**Band gap and refractive index of crystals of space group P3**

Below are 6 crystals of space group P3 with their band gap and refractive index. The values come from calculations with PBEsol, run in the unnamed code. The calculations do not give the mean atomic mass. The formula does.

| crystal | band gap (eV) | long-wavelength refractive index | mean atomic mass (u) |
|---|---|---|---|
| Ba2Al3GaO8 | 3.735 | 1.778 | 39.52 |
| SrAlGaGe2O8 | 3.316 | 1.714 | 35.20 |
| Ba2AlGa3O8 | 3.303 | 1.836 | 45.63 |
| AlGaI6O18 | 3.121 | 2.124 | 44.08 |
| MgBe4CdTe6 | 2.016 | 2.723 | 78.20 |
| Al2Ga3InAsN5 | 1.315 | 2.672 | 43.58 |

- The refractive index ranges from 1.714 for SrAlGaGe2O8 to 2.723 for MgBe4CdTe6.
- Crystals with a higher refractive index mostly have a smaller band gap.
- Compare Ba2Al3GaO8 and SrAlGaGe2O8. Ba2Al3GaO8 has a higher refractive index, 1.778 against 1.714. Yet its band gap is larger, 3.735 eV against 3.316 eV.

Some of these crystals exist only on paper. Calculations of this kind do not show which ones can be made.